## Point defects in crystals that contain sulfur and their calculated change in volume per atom and distance to the site's neighbours

This brief covers 9 point defects in crystals that contain sulfur. Their change in volume per atom and distance to the site's neighbours, as listed in the table, were calculated with HSE06+D3 in VASP 6.6.1.

| crystal | crystal structure | defect | change in volume (%) | mean distance to neighbours (Å) |
|---|---|---|---|---|
| P2S7 | P-1 | Sb-doped, cell of 36 atoms | 1.7 | 2.49 |
| Sb2S3 | Pnma | Se-doped, cell of 40 atoms | 0.8 | 2.65 |
| Sb2AsS2 | C2/m | In-doped, cell of 30 atoms | 0.7 | 2.57 |
| SiS2 | CdI2 type | 2.08% Se | 0.5 | 2.41 |
| GaS | R-3m | 12.5% Al | 0.1 | 2.34 |
| SnS2 | P6_3mc | 12.5% Se | -0.9 | 2.52 |
| Bi2Te2S | R-3m | Si-doped, cell of 35 atoms | -1.1 | 2.97 |
| Bi2S2O | P4/nmm | 25% Sb | -2.2 | 2.26 |
| HgS | P3_221 | 16.7% Cd | -2.3 | 2.55 |

The largest distance to the site's neighbours in the table belongs to Si-doped Bi2Te2S (2.97 Å). The smallest belongs to Bi2S2O with 25% Sb (2.26 Å). The distance to the site's neighbours and the change in volume per atom of these crystals do not appear to be related in any systematic way. In-doped Sb2AsS2 and HgS with 16.7% Cd have nearly the same distance to the site's neighbours (2.57 Å and 2.55 Å) but clearly different values of change in volume per atom (0.7 % and -2.3 %).